# Substitution energy and maximum gap near the Fermi level of point defects in crystals that contain carbon

7 point defects in crystals that contain carbon listed. Their substitution energy and maximum gap near the Fermi level were calculated with r2SCAN, run in GPAW.

| crystal | crystal structure | defect | substitution energy (eV) | max. gap near the Fermi level (eV) |
|---|---|---|---|---|
| CaC2 | C2/c | N-doped, cell of 24 atoms | -1.197 | 2.0 |
| Si3SnC4 | P-43m | Al-doped, cell of 64 atoms | -1.043 | 2.0 |
| GeSiC2 | P-4m2 | N-doped, cell of 32 atoms | 0.155 | 1.5 |
| Si7Ge6C | R3 | Al-doped, cell of 28 atoms | 0.707 | 0.6 |
| GeC | P3m1 | Ga-doped, cell of 30 atoms | 1.006 | 2.0 |
| Ca2SiCO6 | R32 | Lu-doped, cell of 40 atoms | 1.176 | 4.4 |
| SiC | P6_3mc | Au-doped, cell of 32 atoms | 6.324 | 1.0 |

Au-doped SiC has the highest substitution energy in the table, 6.324 eV. N-doped CaC2 has the lowest, -1.197 eV. Maximum gap near the Fermi level and substitution energy do not follow each other here in any clear way.

The defect energies use the pure elements as the source and sink of atoms. All defects are neutral.